Crystals that contain hafnium: band gaps

The band gaps given here for 10 crystals that contain hafnium were obtained by calculation, using TPSS as implemented in VASP 6.6.1. The calculations use structures that had first been relaxed with PBE. The mean atomic mass needs no calculation. It is given by the formula of each crystal.

```
crystal    structure  mean atomic mass (u)  band gap (eV)
Hf2VRe3     P6_3/mmc                161.09          0.000
Hf2RuN3       I4/mmm                 83.35          0.000
Hf2VN3        I4/mmm                 74.99          0.000
Hf2TiN3        P-3m1                 74.48          0.000
BaSrHf2O6     P4/mmm                 67.79          3.700
HfVCo2Si2     Pmc2_1                 67.24          0.000
HfTiS4            Pc                 59.10          0.621
Hf2Si3C5        P3m1                 50.13          0.985
Zr3HfO8        I-42m                 48.35          4.275
HfSi3C4         P3m1                 38.85          1.150
```

Among the crystals, 3 contain vanadium. Their mean band gap is 0.000 eV, compared with 1.533 eV for the others. The band gap and the mean atomic mass tend to run in opposite directions here: a larger band gap usually comes with a lower mean atomic mass. Not every pair follows the trend. BaSrHf2O6, whose band gap is larger than that of HfTiS4 (3.700 eV versus 0.621 eV), has a mean atomic mass of 67.79 u, which is higher than the 59.10 u found for HfTiS4.